Crystals that contain sodium, with computed minimum optical phonon frequency, formation energy and elastic constant C33

Listed below are the minimum optical phonon frequency, formation energy and elastic constant C33 of 11 crystals that contain sodium. None of the values is taken from experiment: each was calculated with SevenNet-0, with SevenNet 0.13.0 used for the runs.

```
crystal    structure  min. optical phonon at Γ (cm⁻¹)  formation energy (eV/atom)  C33 (GPa)
Ba3Na2Sr3        R3m                            34.13                      0.0119      31.03
NaYBi         I4/mmm                            42.22                     -0.4903      35.40
NaBiTeSe         R3m                            56.24                     -0.6578      39.63
NaBiF4          R-3m                            66.21                     -2.5168      61.98
Na2SeO          P31m                            37.57                     -0.9716      65.49
NaAgSn      P6_3/mmc                            31.82                     -0.1718      71.84
Na2CaSiO4      I-42m                            93.52                     -2.4464     154.63
NaAgO         P4/mmm                           134.91                     -0.7624     256.97
NaLaTi2O6     P4/mmm                           -72.88                     -3.0777     295.05
BaNaNb2O6     P4/mmm                            58.53                     -2.6313     322.87
NaLaHf2O6     P4/mmm                           -64.96                     -3.2905     335.66
```

The elastic constant C33 ranges from 31.03 GPa for Ba3Na2Sr3 to 335.66 GPa for NaLaHf2O6. As a rule, though not without exceptions, the elastic constant C33 is lower for those crystals whose formation energy is higher. Exceptions do occur. For NaAgO, a formation energy of -0.7624 eV/atom is found together with an elastic constant C33 of 256.97 GPa, and for NaBiF4, a formation energy of -2.5168 eV/atom together with an elastic constant C33 of 61.98 GPa. Thus NaAgO has the higher formation energy, but its elastic constant C33 is higher. Another case of this kind is found when NaAgSn is compared with NaBiTeSe. The higher formation energy belongs to NaAgSn (-0.1718 eV/atom versus -0.6578 eV/atom), but an elastic constant C33 of 71.84 GPa is obtained for it, which is higher than the 39.63 GPa of NaBiTeSe. A mean elastic constant C33 of 238.45 GPa is obtained for the 6 crystals that contain oxygen, and one of 47.98 GPa for the rest. A sign convention is used for the phonon frequencies in the table: an imaginary frequency is given as a negative number. A structure with such a frequency is not stable in the form shown.